## Table of change in volume per atom and distance to the site's neighbours: point defects in crystals that contain gallium

Listed below are 14 point defects in crystals that contain gallium together with their change in volume per atom and distance to the site's neighbours. The values come from PBE+D3(BJ) calculations performed in VASP.

```
crystal,crystal structure,defect,change in volume (%),mean distance to neighbours (Å)
Ga3As2P,P3m1,"25% Bi, +0.5% biaxial strain in the (0001) plane",3.3,2.656
Ga6In6TeSe9S2,P31m,"Bi-doped, cell of 24 atoms",2.0,2.911
GaInTe2,P-6m2,"Pb-doped, cell of 32 atoms",1.9,2.940
GaIn3Se2S2,R3m,"Te-doped, cell of 32 atoms",1.4,2.787
Ga2In2TeSe3,P3m1,25% Ge,1.3,2.585
Ga3InSe4,P3m1,"6.25% Sb, −1% biaxial strain in the (0001) plane",1.3,2.838
Ga2SeS,R3m,12.5% Cd,1.1,2.536
Ga2In6Se5S3,P3m1,5.56% Pb,0.9,2.745
Ga4Te3S,P3m1,"Pb-doped, −2% biaxial strain in the (0001) plane, cell of 32 atoms",0.4,2.849
GaIn3TeSe3,P3m1,8.33% As,-0.4,2.605
Ga4Te2SeS,P3m1,12.5% Si,-0.9,2.589
GaIn7Se8,Pm,12.5% P,-1.2,2.499
GaInSe2,P6_3mc,"6.25% P, −1.5% biaxial strain in the (0001) plane",-1.6,2.343
Ga2TeSe,R3m,"P-doped, −0.5% biaxial strain in the (0001) plane, cell of 28 atoms",-2.3,2.371
```

Of all entries, Ga3As2P with 25% Bi shows the largest change in volume per atom (3.3 %). At the other end stands P-doped Ga2TeSe, with -2.3 %. A larger distance to the site's neighbours usually goes with a larger change in volume per atom in this table.

A case that does not fit is the comparison of Pb-doped Ga4Te3S (distance to the site's neighbours 2.849 Å, change in volume per atom 0.4 %) with Ga3As2P with 25% Bi (distance to the site's neighbours 2.656 Å, change in volume per atom 3.3 %), where the larger distance to the site's neighbours is accompanied by a smaller change in volume per atom. Of the crystals in the table, 11 contain selenium. Their mean change in volume per atom is 0.1 %, while that of the rest is 1.9 %.